# Bulk modulus and elastic constant C44 across crystals that contain calcium, computed values

This report covers 11 crystals that contain calcium. Their bulk modulus and elastic constant C44 were obtained from MACE-MPA-0 calculations carried out with MACE 0.3.16. Unlike the other columns, the mean atomic mass needs no calculation. It follows from the formula.

| crystal | structure | bulk modulus (GPa) | mean atomic mass (u) | C44 (GPa) |
|---|---|---|---|---|
| CaZn2Cd3O6 | P3m1 | 91.99 | 50.3 | 16.6 |
| CaPbC2O6 | R-3 | 64.95 | 36.7 | 25.0 |
| CaSiGe | R3m | 64.97 | 46.9 | 40.1 |
| Ca2CuAsO4 | P4/mmm | 98.53 | 35.3 | 19.3 |
| CaAlCdSi2 | P3m1 | 48.65 | 47.1 | 25.5 |
| Ca2CdHgS4 | P3m1 | 40.19 | 65.2 | 3.8 |
| CaHfB4C4 | P4/m | 211.74 | 31.0 | 49.0 |
| Ca3Zn2O5 | R-3m | 127.98 | 33.1 | 48.8 |
| CaTi2SnO6 | P4/mmm | 184.13 | 35.1 | 84.5 |
| Ca2LiIn | Heusler | 25.17 | 50.5 | 25.1 |
| Ca4Te3Se | Pm-3m | 38.23 | 77.8 | 22.7 |

The highest elastic constant C44 belongs to CaTi2SnO6 (84.5 GPa), the lowest elastic constant C44 to Ca2CdHgS4 (3.8 GPa). The elastic constant C44 and the mean atomic mass broadly run against each other here. Where the elastic constant C44 is higher, the mean atomic mass is mostly lower.

An example that breaks the trend is CaAlCdSi2, which has a higher elastic constant C44 than Ca2CuAsO4 (25.5 GPa and 19.3 GPa) but a mean atomic mass that is higher (47.1 u and 35.3 u). Likewise, Ca4Te3Se has a higher elastic constant C44 than CaZn2Cd3O6 (22.7 GPa and 16.6 GPa), whereas its mean atomic mass, 77.8 u, is higher than the 50.3 u of CaZn2Cd3O6. The mean elastic constant C44 is 15.3 GPa among the 3 crystals that contain cadmium and 39.3 GPa among the rest.